Listed below are the density of states near the Fermi level and Fermi velocity of 13 crystals that contain titanium, as calculated with r2SCAN+rVV10 in VASP 6.6.1. Before these calculations, the crystal structures had been relaxed with r2SCAN. The mean atomic mass is not a result of the calculations. It follows directly from the chemical formula.

```json
[
  {"crystal": "ZrTiSi2 (Pmmm)", "DOS within 0.2 eV of the Fermi level (states/eV per atom)": 0.46, "mean atomic mass (u)": 48.82, "mean Fermi velocity (×10⁵ m/s)": 4.96},
  {"crystal": "TiRu (CsCl type)", "DOS within 0.2 eV of the Fermi level (states/eV per atom)": 0.23, "mean atomic mass (u)": 74.47, "mean Fermi velocity (×10⁵ m/s)": 6.96},
  {"crystal": "TiPd2Sn (Heusler)", "DOS within 0.2 eV of the Fermi level (states/eV per atom)": 0.58, "mean atomic mass (u)": 94.85, "mean Fermi velocity (×10⁵ m/s)": 3.72},
  {"crystal": "TiN (P6_3/mmc)", "DOS within 0.2 eV of the Fermi level (states/eV per atom)": 0.47, "mean atomic mass (u)": 30.94, "mean Fermi velocity (×10⁵ m/s)": 5.01},
  {"crystal": "TiH2 (fluorite)", "DOS within 0.2 eV of the Fermi level (states/eV per atom)": 0.55, "mean atomic mass (u)": 16.63, "mean Fermi velocity (×10⁵ m/s)": 1.97},
  {"crystal": "TiWSiC (R3m)", "DOS within 0.2 eV of the Fermi level (states/eV per atom)": 0.69, "mean atomic mass (u)": 67.95, "mean Fermi velocity (×10⁵ m/s)": 3.89},
  {"crystal": "TiPd (Pmma)", "DOS within 0.2 eV of the Fermi level (states/eV per atom)": 1.05, "mean atomic mass (u)": 77.14, "mean Fermi velocity (×10⁵ m/s)": 3.23},
  {"crystal": "TiAlNi2 (Heusler)", "DOS within 0.2 eV of the Fermi level (states/eV per atom)": 0.82, "mean atomic mass (u)": 48.06, "mean Fermi velocity (×10⁵ m/s)": 3.23},
  {"crystal": "ZrTi2 (P-6m2)", "DOS within 0.2 eV of the Fermi level (states/eV per atom)": 1.03, "mean atomic mass (u)": 62.32, "mean Fermi velocity (×10⁵ m/s)": 2.40},
  {"crystal": "TiNi2Sn (Heusler)", "DOS within 0.2 eV of the Fermi level (states/eV per atom)": 0.61, "mean atomic mass (u)": 70.99, "mean Fermi velocity (×10⁵ m/s)": 3.31},
  {"crystal": "TiWGe2 (Pmm2)", "DOS within 0.2 eV of the Fermi level (states/eV per atom)": 0.39, "mean atomic mass (u)": 94.24, "mean Fermi velocity (×10⁵ m/s)": 6.21},
  {"crystal": "TiMo (CsCl type)", "DOS within 0.2 eV of the Fermi level (states/eV per atom)": 1.72, "mean atomic mass (u)": 71.91, "mean Fermi velocity (×10⁵ m/s)": 4.27},
  {"crystal": "TiFe (CsCl type)", "DOS within 0.2 eV of the Fermi level (states/eV per atom)": 0.20, "mean atomic mass (u)": 51.86, "mean Fermi velocity (×10⁵ m/s)": 5.31}
]
```

The highest density of states near the Fermi level in the table belongs to TiMo, at 1.72 states/eV per atom, and the lowest to TiFe, at 0.20 states/eV per atom. On the whole, Fermi velocity and density of states near the Fermi level move in opposite directions: where the Fermi velocity is higher, the density of states near the Fermi level tends to be lower. Not every pair follows this. TiMo has a higher Fermi velocity than TiH2, 4.27 ×10⁵ m/s against 1.97 ×10⁵ m/s, yet its density of states near the Fermi level is higher: 1.72 states/eV per atom against 0.55 states/eV per atom.